Table of distance to the site's neighbours, maximum atomic spin moment and change in volume per atom for point defects in crystals that contain cadmium

The table below lists the distance to the site's neighbours, maximum atomic spin moment and change in volume per atom of 11 point defects in crystals that contain cadmium, all calculated with PBEsol in the unnamed plane-wave code.

```
crystal     crystal structure                                            defect  mean distance to neighbours (Å)  max. spin moment of an atom (μB)  change in volume (%)
CsGdCdTe3                Cmcm                        Bi-doped, cell of 36 atoms                           3.0907                               6.9                 -0.25
Mn3Cd2Te5                 R3m                        In-doped, cell of 30 atoms                           2.8872                               4.3                  0.79
CdTe                   P3_121                                          8.33% Mn                           2.7159                               4.2                 -1.17
MnCdTeSe                   Cm                        Sb-doped, cell of 32 atoms                           2.6996                               4.0                  0.88
CdS                  wurtzite                        Ge-doped, cell of 48 atoms                           2.6254                               0.5                  0.67
MgCdSeS                  Pmm2                        As-doped, cell of 32 atoms                           2.6044                               0.3                  0.91
AlCd2AgTe4               Amm2                                          12.5% Fe                           2.6014                               3.1                 -1.59
CdSe                 wurtzite                        Si-doped, cell of 36 atoms                           2.5732                               0.5                 -0.11
CdGeP2                  I-42d                        Ta-doped, cell of 32 atoms                           2.3812                               0.4                  0.81
CdF2                   I4/mmm  4.17% O, −1.2% biaxial strain in the (001) plane                           2.2963                               0.7                  0.21
In2CdO4                spinel                                          6.25% Mg                           2.1290                               0.1                 -0.84
```

If you sort the crystals by change in volume per atom, the maximum atomic spin moment jumps around without any clear trend.